Computed values for crystals of space group P4/nmm: Poisson's ratio and formation energy

The table below covers 10 crystals of space group P4/nmm. For each one it gives the Poisson's ratio and formation energy as I computed them with LDA in SIESTA 5.4.2.

| crystal | Poisson's ratio | formation energy (eV/atom) |
|---|---|---|
| ZrAg | 0.3131 | -0.171 |
| CoSiGe | 0.3538 | -0.370 |
| TaPd | 0.3719 | -0.385 |
| NaCuSe | 0.2894 | -0.607 |
| NaCuS | 0.2772 | -0.813 |
| RbLiSe | 0.2781 | -1.347 |
| KLiSe | 0.2525 | -1.359 |
| CsLiSe | 0.2539 | -1.386 |
| SnO | 0.2346 | -1.514 |
| WO3 | 0.2892 | -2.540 |

I see a tendency for a higher formation energy to come with a higher Poisson's ratio, with a few entries that don't follow it. One case that doesn't fit is KLiSe compared with WO3. The formation energy of KLiSe is -1.359 eV/atom and that of WO3 is -2.540 eV/atom, but the Poisson's ratio of KLiSe (0.2525) is lower than the 0.2892 of WO3. Likewise, ZrAg has a higher formation energy than TaPd (-0.171 eV/atom compared with -0.385 eV/atom), and still its Poisson's ratio is lower, at 0.3131 compared with 0.3719. In the series KLiSe 0.2525, RbLiSe 0.2781, CsLiSe 0.2539, where only one element changes down a group, the Poisson's ratio goes up at some steps and down at others.